Table of formation energy and maximum zone-centre phonon frequency without LO shift across crystals of the CsCl type

This memo covers 9 crystals of the CsCl type. Their formation energy and maximum zone-centre phonon frequency without LO shift come from optB86b-vdW calculations run in VASP and are given in the table that follows.

```
crystal  formation energy (eV/atom)  max. phonon at Γ, no LO shift (cm⁻¹)
AlRu                         -0.624                                 315.7
ZrZn                         -0.300                                 176.9
HfZn                         -0.210                                 164.9
ZnAg                         -0.045                                 152.1
FeCo                         -0.029                                 240.1
MnZn                          0.094                                 244.8
FePd                          0.102                                 176.2
FeNi                          0.104                                 206.6
ZnFe                          0.120                                 265.5
```

The highest formation energy in the table belongs to ZnFe, and the lowest formation energy belongs to AlRu. Knowing the formation energy of a crystal in this set does not tell you much about its maximum zone-centre phonon frequency without LO shift. Group the rows into the 4 crystals that contain iron and the rest. The first group has a mean formation energy of 0.074 eV/atom, the second a mean of -0.217 eV/atom.